# Crystals of space group P2: lattice parameter b, formation energy, longitudinal speed of sound and minimum optical phonon frequency

Calculated values (MACE-MPA-0+D3(BJ), MACE 0.3.16) of the lattice parameter b, formation energy, longitudinal speed of sound and minimum optical phonon frequency are listed for 10 crystals of space group P2.

```
crystal     b (Å)  formation energy (eV/atom)  longitudinal speed of sound (km/s)  min. optical phonon at Γ (cm⁻¹)
In8As5P3   6.0406                     -0.1842                                 4.3                            50.92
Al8As5P3   5.5917                     -0.4824                                 6.7                            91.66
LuScTa2O8  5.7271                     -3.4631                                 5.4                            93.31
LuYTa2O8   5.4404                     -3.5011                                 5.0                            94.75
La2TaNbO8  5.7170                     -3.3897                                 5.6                           101.34
Lu2TaNbO8  5.3573                     -3.4362                                 5.2                           102.67
HfSi2SnO8  5.3295                     -2.7076                                 7.0                           107.76
Sc2TaNbO8  5.7315                     -3.3190                                 6.7                           112.55
Y2TaNbO8   5.4716                     -3.3977                                 6.1                           121.99
TaNbAl2O8  5.4770                     -3.0440                                 7.1                           128.97
```

Crystals with a higher longitudinal speed of sound mostly have a higher minimum optical phonon frequency as well. Counterexample: Al8As5P3 and Lu2TaNbO8. Longitudinal speed of sound: 6.7 km/s and 5.2 km/s. Minimum optical phonon frequency: 91.66 cm⁻¹ and 102.67 cm⁻¹. So Al8As5P3 has the higher longitudinal speed of sound and yet the lower minimum optical phonon frequency. Likewise, HfSi2SnO8 has a higher longitudinal speed of sound than Y2TaNbO8 (7.0 km/s compared with 6.1 km/s), whereas its minimum optical phonon frequency is lower (107.76 cm⁻¹ compared with 121.99 cm⁻¹).

These calculations do not show whether all of these crystals can be made. Some of them exist only on paper.